# Sheets that contain silicon and their electron affinity, ionisation energy, energy above the bulk and mean nearest-neighbour distance

We ran r2SCAN+D3(BJ) calculations in VASP for 6 sheets that contain silicon. The table shows the resulting electron affinity, ionisation energy, energy above the bulk and mean nearest-neighbour distance.

```
crystal	form	electron affinity (eV)	ionisation energy (eV)	energy above the bulk (J/m²)	mean nearest-neighbour distance (Å)
CrSiTe3	2 layers	4.5	5.21	0.3	2.520
SiP2	single layer	4.1	5.88	0.3	2.240
SiP	2 layers	4.0	5.74	0.3	2.257
SiS2	single layer	3.7	5.84	0.3	2.146
ScSiTe3	2 layers	4.7	5.62	0.3	2.556
InSiTe3	2 layers	4.5	5.41	0.3	2.568
```

Of all crystals in the table, SiP2 has the highest ionisation energy (5.88 eV). CrSiTe3 has the lowest ionisation energy (5.21 eV). As a rule, a higher ionisation energy comes with a smaller mean nearest-neighbour distance. There may be exceptions. Compare SiP2 (ionisation energy 5.88 eV, mean nearest-neighbour distance 2.240 Å) with SiS2 (ionisation energy 5.84 eV, mean nearest-neighbour distance 2.146 Å). SiP2 has the higher ionisation energy, yet the larger mean nearest-neighbour distance. Take the 3 crystals that contain tellurium. On average, their ionisation energy is 5.41 eV. The other crystals average 5.82 eV.